## Volume per atom, density and band gap of crystals of three elements

The values in the following table are the volume per atom, density and band gap of 8 crystals of three elements. I obtained them from PBE calculations carried out in GPAW. I did not calculate the mean atomic mass: it follows from the formula alone. Because PBE usually overestimates volumes slightly, the densities it gives are slightly too low.

```
crystal	volume per atom (Å³)	mean atomic mass (u)	density (g/cm³)	band gap (eV)
TaAl2Cu (I4/mmm)	15.64	75	7.922	0.000
Co2RhRu (P4/mmm)	12.40	80	10.771	0.000
GeSnSe2 (Cm)	25.76	87	5.629	0.237
GeSiC2 (R3m)	11.88	31	4.361	0.355
Pb4SeS3 (Pmmm)	27.73	125	7.514	0.362
Si3C3N8 (R3)	9.06	17	3.043	1.874
Mg4PCl5 (P-62m)	25.05	31	2.025	2.678
KSrI3 (P4/mbm)	49.84	101	3.381	3.465
```

A larger band gap mostly goes with a lower density in this table. The tendency does not hold for Pb4SeS3 and GeSnSe2: with 0.362 eV the band gap of Pb4SeS3 is larger than the 0.237 eV of GeSnSe2, while the density of Pb4SeS3, 7.514 g/cm³, is higher than that of GeSnSe2, 5.629 g/cm³.